Densities of states near the Fermi level across crystals of space group P3m1 that contain silicon

For 6 crystals of space group P3m1 that contain silicon, densities of states near the Fermi level were calculated with rev-vdW-DF2 using CP2K 2026.2. The results are tabulated below. Before the calculations, each structure was relaxed with PBEsol. Unlike the other columns, the mean atomic mass comes from the formula alone.

```
crystal,DOS within 0.2 eV of the Fermi level (states/eV per atom),mean atomic mass (u)
MoSi3C4,0.170,28.5
Si2GeSnC2,0.122,45.3
ZrSi2SnC2,0.538,48.4
TaVSi,0.606,86.7
NbSi2SnC2,0.670,48.6
Si2SnPbC2,0.303,67.7
```

The density of states near the Fermi level is highest for NbSi2SnC2, at 0.670 states/eV per atom, and lowest for Si2GeSnC2, at 0.122 states/eV per atom. The mean atomic mass and the density of states near the Fermi level largely follow each other: a higher mean atomic mass usually comes with a higher density of states near the Fermi level. Against this tendency, Si2GeSnC2 has a higher mean atomic mass than MoSi3C4 (45.3 u against 28.5 u) and still a lower density of states near the Fermi level (0.122 states/eV per atom against 0.170 states/eV per atom).